**Calculated mean nearest-neighbour distance, elastic constant C11 and transverse speed of sound for a set of crystals of two elements**

The following table reports calculated values of the mean nearest-neighbour distance, elastic constant C11 and transverse speed of sound for 14 crystals of two elements, obtained at the GFN1-xTB level in tblite 0.8.0.

```
crystal             mean nearest-neighbour distance (Å)  C11 (GPa)  transverse speed of sound (km/s)
Ir7Sb (Fm-3m)                                     2.715        363                             2.468
ZrS2 (fluorite)                                   2.709        149                             2.627
CuI (zinc blende)                                 2.681         66                             1.785
Ge3Sn5 (P-43m)                                    2.662         83                             1.895
SiGe (rock salt)                                  2.639        186                             3.048
SiSn (zinc blende)                                2.613         85                             2.323
Si5Sn3 (P-4m2)                                    2.529        113                             2.642
Si5Sn3 (P-43m)                                    2.472        100                             2.524
Si2Sn (I4_1/amd)                                  2.461        124                             2.849
AlAs (zinc blende)                                2.415         89                             2.657
AlAs (wurtzite)                                   2.415        106                             2.651
AlP (wurtzite)                                    2.407        122                             4.069
BeSe (zinc blende)                                2.227        153                             4.019
Si3C5 (P-43m)                                     1.745        416                             7.444
```

At one end of the range of elastic constants C11 stands Si3C5 with 416 GPa, at the other CuI with 66 GPa. Taken together, the entries show the elastic constant C11 growing with the transverse speed of sound in most cases, so that a higher transverse speed of sound mostly goes with a higher elastic constant C11. One departure from the trend concerns AlAs (zinc blende) and Ir7Sb. Although the transverse speed of sound of AlAs (zinc blende) is higher, at 2.657 km/s compared with 2.468 km/s, its elastic constant C11 is lower, 89 GPa against 363 GPa.